Each row is one of 9 crystals of space group P-62m that contain boron. The columns give the net spin moment per atom, formation energy and lattice parameter c. These are calculated values (PBE+U, VASP).

| crystal | net moment per atom (μB) | formation energy (eV/atom) | c (Å) |
|---|---|---|---|
| Gd3Ru6Sn2B2 | 1.60 | -0.164 | 5.621 |
| Sr3Mn3B2O12 | 0.45 | -2.524 | 3.772 |
| Ba3Mn3B2O12 | 0.45 | -2.519 | 3.862 |
| Ba3Cr3B2O12 | 0.30 | -2.643 | 3.789 |
| Sr3Cr3B2O12 | 0.30 | -2.644 | 3.714 |
| Ba3V3B2O12 | 0.15 | -2.893 | 3.777 |
| Sr3V3B2O12 | 0.15 | -2.894 | 3.713 |
| K3V3B2O12 | 0.00 | -2.410 | 3.736 |
| Cs3V3B2O12 | 0.00 | -2.282 | 3.856 |

As a rule, a higher formation energy comes with a larger lattice parameter c. There may be exceptions. Take K3V3B2O12 and Ba3Cr3B2O12. The formation energy of K3V3B2O12 is higher (-2.410 eV/atom vs. -2.643 eV/atom), but its lattice parameter c is smaller (3.736 Å vs. 3.789 Å). This goes against the trend. Sr3V3B2O12 has the smallest lattice parameter c of all entries. Gd3Ru6Sn2B2 has the largest lattice parameter c.